The table covers 7 germanium-doped crystals that contain oxygen. Their change in volume per atom, gap between filled and empty levels and distance to the site's neighbours were not measured but calculated, using PBE as implemented in Quantum ESPRESSO 7.5.

\begin{tabular}{lrrrrr}
\hline
crystal & crystal structure & defect & change in volume (\%) & gap between filled and empty levels (eV) & mean distance to neighbours (Å) \\
\hline
AlAgO2 & R-3m & Ge-doped, cell of 28 atoms & 2.456 & 0.000 & 1.937 \\
ZnAlInO4 & R3m & Ge-doped, cell of 28 atoms & 2.385 & 0.000 & 1.920 \\
NbPO5 & P4/nmm & Ge-doped, cell of 28 atoms & 1.909 & 0.000 & 1.744 \\
ZrHfSi2O8 & I-4m2 & Ge-doped, cell of 36 atoms & 1.349 & 4.653 & 1.746 \\
Si2N2O & Cmc2\_1 & Ge-doped, cell of 30 atoms & 1.302 & 4.566 & 1.818 \\
SiO2 & I-42d & Ge-doped, cell of 24 atoms & 0.157 & 5.300 & 1.750 \\
HfSi2SnO8 & I-4m2 & Ge-doped, cell of 48 atoms & -1.130 & 2.146 & 2.195 \\
\hline
\end{tabular}

A larger gap between filled and empty levels tended to go with a smaller change in volume per atom in this table. Ge-doped ZrHfSi2O8 and Ge-doped HfSi2SnO8 did not fit this. The gap between filled and empty levels of Ge-doped ZrHfSi2O8 was larger (4.653 eV against 2.146 eV), but its change in volume per atom, 1.349 %, was larger than the −1.130 % of Ge-doped HfSi2SnO8.